## A look at Fermi velocity and density of states near the Fermi level across crystals of space group P6/mmm

We calculated Fermi velocity and density of states near the Fermi level for 7 crystals of space group P6/mmm with PBEsol, using FLEUR MaX-R8.1, and put the results in the table below. The atomic positions and cells were relaxed with r2SCAN first. The mean atomic mass is fixed by the formula alone and isn't an output of the calculations.

| crystal | mean Fermi velocity (×10⁵ m/s) | mean atomic mass (u) | DOS within 0.2 eV of the Fermi level (states/eV per atom) |
|---|---|---|---|
| Cu2Mo | 2.9 | 74.35 | 0.877 |
| TiCu2 | 4.0 | 58.32 | 0.715 |
| LaCd2 | 4.8 | 121.24 | 0.787 |
| VB2 | 5.0 | 24.19 | 0.404 |
| HfSi2 | 7.5 | 78.22 | 0.524 |
| NbB2 | 8.2 | 38.18 | 0.344 |
| TaB2 | 8.7 | 67.52 | 0.336 |

The highest density of states near the Fermi level in the table belongs to Cu2Mo, at 0.877 states/eV per atom, and the lowest to TaB2, at 0.336 states/eV per atom. Density of states near the Fermi level and Fermi velocity mostly pull in opposite directions in this table. LaCd2 and TiCu2 don't follow the trend. The density of states near the Fermi level of LaCd2 is 0.787 states/eV per atom, that of TiCu2 0.715 states/eV per atom, yet LaCd2 has the higher Fermi velocity: 4.8 ×10⁵ m/s against 4.0 ×10⁵ m/s. Density of states near the Fermi level decreases step by step as one element moves down its group: VB2 0.404 states/eV per atom, NbB2 0.344 states/eV per atom, TaB2 0.336 states/eV per atom. If you split off the 3 crystals that contain boron, their average density of states near the Fermi level is 0.361 states/eV per atom, compared with 0.726 states/eV per atom for the others.